The table we put together listed the Poisson's ratio, elastic constant C13 and longitudinal speed of sound of 11 crystals that contain sulfur, all calculated with Stillinger-Weber in LAMMPS.

```
crystal,Poisson's ratio,C13 (GPa),longitudinal speed of sound (km/s)
Cd7Se2S5 (R3m),0.23,30,4.63
Cd3HgSe3S (R3m),0.27,33,3.92
Cd4Hg2Se5S (P3m1),0.28,33,3.75
CdHgS2 (P-4m2),0.29,48,4.15
Cd5HgTe3S3 (P3m1),0.29,32,3.73
Zn3CdSe2S2 (R3m),0.30,48,4.90
Zn2Hg2TeSe2S (P3m1),0.34,48,3.82
Hg3SeS2 (I-4m2),0.34,51,3.41
Hg6Te5S (P-4m2),0.35,38,2.86
Zn2HgTe2S (P3m1),0.35,48,3.91
ZnHg2S3 (P3m1),0.35,60,4.20
```

The highest elastic constant C13 in the table belonged to ZnHg2S3 (60 GPa), and the lowest elastic constant C13 belonged to Cd7Se2S5 (30 GPa). When we lined up Poisson's ratio against elastic constant C13, the crystals with a higher Poisson's ratio mostly had a higher elastic constant C13 too, though not in every case. Hg6Te5S and CdHgS2 were among the cases that broke the trend. With 0.35, Hg6Te5S had a Poisson's ratio that was higher than the 0.29 of CdHgS2, and still its elastic constant C13 of 38 GPa was lower than the 48 GPa of CdHgS2. Another case like that was Zn2HgTe2S versus Hg3SeS2. The Poisson's ratio of Zn2HgTe2S came out at 0.35 and that of Hg3SeS2 at 0.34, so Zn2HgTe2S was ahead there, but the elastic constant C13 of Zn2HgTe2S was lower at 48 GPa, compared with 51 GPa for Hg3SeS2. The 4 crystals that contain zinc had a mean elastic constant C13 of 51 GPa, compared with 38 GPa for the others.